We calculated the transverse speed of sound, longitudinal speed of sound and Young's modulus of 9 crystals of space group Cmmm. The method was EAM, and the program was LAMMPS. The results are in the table. The mean atomic mass was not a result of the calculations. It followed from the formula.

```
crystal,transverse speed of sound (km/s),longitudinal speed of sound (km/s),mean atomic mass (u),Young's modulus (GPa)
WMo,3.091,5.715,139.90,362
Ti3TaW4,2.510,4.772,132.49,216
Ni3Pd,2.525,4.958,70.62,164
Fe7Ni,3.022,5.733,56.20,190
Fe2CoCu,2.231,4.733,58.54,112
TiTaMo4,3.070,5.804,102.10,258
CoNiPd2,2.324,4.885,82.62,153
NiAg3,2.012,4.138,95.58,109
FeNi2Pt,2.065,4.501,92.08,156
```

Transverse speed of sound and Young's modulus tended to rise together. A higher transverse speed of sound usually came with a higher Young's modulus. The tendency failed for Ni3Pd and Ti3TaW4. Ni3Pd had a higher transverse speed of sound (2.525 km/s against 2.510 km/s). But its Young's modulus of 164 GPa was lower than the 216 GPa of Ti3TaW4. A similar transverse speed of sound did not mean a similar Young's modulus. WMo and TiTaMo4 had transverse speed of sound values of 3.091 km/s and 3.070 km/s, but Young's modulus values of 362 GPa and 258 GPa.